### The band gap and surface energy of films that contain hydrogen

This table collects calculated values of band gap and surface energy for 8 films that contain hydrogen. The calculations used PBEsol as implemented in SIESTA.

| crystal | crystal structure | film | band gap (eV) | surface energy (J/m²) |
|---|---|---|---|---|
| BaTlSiH(11-20) | P3m1 | 11.3 Å | 0.4 | 0.76 |
| AgHF2(11-20) | R-3m | 9.2 Å | 1.8 | 0.27 |
| BaSrH4(101) | P4/mmm | 10.6 Å | 1.4 | 0.33 |
| ZrHfH4(010) | C2/m | 5.3 Å | 0.0 | 2.16 |
| Na2PtH6(110) | Fm-3m | 10.2 Å | 3.5 | 0.31 |
| Cs2PtH6(110) | Fm-3m | 12.5 Å | 3.9 | 0.19 |
| NaHO(010) | P2_1/m | 8.4 Å | 3.0 | 0.49 |
| BaAlAgH6(110) | F-43m | 5.4 Å | 1.9 | 0.39 |

Where the surface energy is higher, the band gap is usually smaller. The tendency does not hold for NaHO(010) and AgHF2(11-20). Although the surface energy is higher for NaHO(010), at 0.49 J/m² compared with 0.27 J/m², its band gap of 3.0 eV is larger than the 1.8 eV of AgHF2(11-20). Among these crystals, Cs2PtH6(110) reaches the largest band gap. The crystal with the smallest band gap is ZrHfH4(010). Averaged over the 3 crystals that contain barium, the band gap is 1.2 eV. For the remaining crystals the mean is 2.4 eV.